**Data on effective electron mass and effective hole mass for crystals that contain indium**

Calculations with optB86b-vdW in VASP gave the effective electron mass and effective hole mass shown here for 7 crystals that contain indium. All structures had been relaxed with PBE+D3(BJ) before these calculations.

```
crystal            electron mass (mₑ)  hole mass (mₑ)
In4Se3S (P3m1)                  0.070            0.11
GaInSe2 (P6_3mc)                0.072            0.12
Ga3InSe4 (P3m1)                 0.086            0.16
In2SeS (P-3m1)                  0.094            0.17
Ga3InSe3S (P3m1)                0.114            0.24
GaInSeS (R3m)                   0.122            0.26
Ga3InSe2S2 (P3m1)               0.135            0.28
```

Sorting by effective electron mass and sorting by effective hole mass give the same order of crystals without exception. The largest effective electron mass in the table belongs to Ga3InSe2S2 (0.135 mₑ), the smallest effective electron mass to In4Se3S (0.070 mₑ).